## Calculated volume per atom, electron mean free path at 300 K and phonon-limited resistivity at 300 K of crystals that contain tantalum

The volume per atom, electron mean free path at 300 K and phonon-limited resistivity at 300 K shown here for 19 crystals that contain tantalum were not measured but calculated, with PBEsol as implemented in the unnamed code.

\begin{tabular}{lrrr}
\hline
crystal & volume per atom (Å³) & electron mean free path at 300 K (nm) & resistivity from phonons at 300 K (μΩ cm) \\
\hline
Ta3Mo5 (Im-3m) & 16.059 & 19 & 4 \\
TiTa2W (Heusler) & 16.661 & 3 & 18 \\
HfTa3C4 (I4/mmm) & 11.204 & 5 & 17 \\
HfTaCN (P4/mmm) & 11.181 & 5 & 15 \\
ZrTa3Si2 (Fmm2) & 16.452 & 5 & 31 \\
TaWC2 (Pmm2) & 10.775 & 4 & 26 \\
TaWCN (P-6m2) & 10.530 & 15 & 25 \\
BaTaO3 (cubic perovskite) & 13.488 & 17 & 9 \\
Ta5Mo (Cmmm) & 17.221 & 4 & 16 \\
TiTaW2 (Cmm2) & 16.215 & 4 & 26 \\
HfTa2C3 (P-3m1) & 11.322 & 6 & 17 \\
Ta3W (Fm-3m) & 17.051 & 6 & 9 \\
TiTaN2 (P-6m2) & 9.896 & 6 & 21 \\
Ta2Be (I4/mcm) & 14.454 & 4 & 36 \\
Ta2NbMo3 (P4/mmm) & 16.300 & 16 & 4 \\
TaNbMo (I4mm) & 16.723 & 8 & 9 \\
Ti2TaW5 (I4/mmm) & 15.772 & 6 & 11 \\
Zr2Ta2VN5 (P-6m2) & 10.725 & 5 & 35 \\
Ta2Al5Rh (P4/mmm) & 15.488 & 3 & 70 \\
\hline
\end{tabular}

In most cases, a higher phonon-limited resistivity at 300 K was accompanied by a shorter electron mean free path at 300 K. An exception to this tendency was TaWCN: its phonon-limited resistivity at 300 K was higher than that of HfTaCN (25 μΩ cm against 15 μΩ cm), yet its electron mean free path at 300 K was longer (15 nm against 5 nm).

The tendency was also broken by Zr2Ta2VN5, whose phonon-limited resistivity at 300 K of 35 μΩ cm was higher than the 18 μΩ cm of TiTa2W, even though its electron mean free path at 300 K was longer, at 5 nm compared with 3 nm for TiTa2W. For the rest of the table the mean phonon-limited resistivity at 300 K was 24 μΩ cm, whereas for the 4 crystals that contain molybdenum it was 8 μΩ cm. The calculations themselves did not show that all the crystals were attainable, and some were known only as theoretical structures.